For 20 films with (111) faces, we calculated the mean nearest-neighbour distance and surface energy with PBEsol as implemented in VASP.

| crystal | crystal structure | film | mean nearest-neighbour distance (Å) | surface energy (J/m²) |
|---|---|---|---|---|
| Na2Te(111) | antifluorite | 8.4 Å | 3.10 | 0.203 |
| Li2Se(111) | antifluorite | 6.9 Å | 2.54 | 0.335 |
| Na2O(111) | antifluorite | 16.0 Å | 2.39 | 0.373 |
| CaF2(111) | fluorite | 15.6 Å | 2.34 | 0.419 |
| YSn3(111) | Cu3Au type | 13.4 Å | 3.14 | 0.549 |
| Mg2Ge(111) | antifluorite | 7.4 Å | 2.71 | 0.655 |
| Mg2Si(111) | antifluorite | 7.3 Å | 2.70 | 0.677 |
| Mg3Sc(111) | Cu3Au type | 7.8 Å | 3.14 | 0.963 |
| Au3Pt(111) | Cu3Au type | 4.7 Å | 2.80 | 1.252 |
| NiCu2(111) | fluorite | 9.3 Å | 2.30 | 1.288 |
| GdPd3(111) | Cu3Au type | 9.4 Å | 2.82 | 1.508 |
| Cu3Pt(111) | Cu3Au type | 4.2 Å | 2.53 | 1.756 |
| ZnPt3(111) | Cu3Au type | 4.5 Å | 2.69 | 1.811 |
| Ru2P(111) | antifluorite | 12.7 Å | 2.36 | 2.076 |
| Fe3Pt(111) | Cu3Au type | 6.4 Å | 2.57 | 2.251 |
| MnNi3(111) | Cu3Au type | 4.0 Å | 2.42 | 2.348 |
| FeNi3(111) | Cu3Au type | 6.0 Å | 2.44 | 2.381 |
| Ru(111) | fcc | 8.7 Å | 2.59 | 2.838 |
| Ta(111) | bcc | 13.3 Å | 2.74 | 3.013 |
| Mo(111) | bcc | 5.4 Å | 2.51 | 3.411 |

The highest surface energy in the table belongs to Mo(111), at 3.411 J/m², and the lowest surface energy to Na2Te(111), at 0.203 J/m². The data give no clear sign that the mean nearest-neighbour distance depends on the surface energy.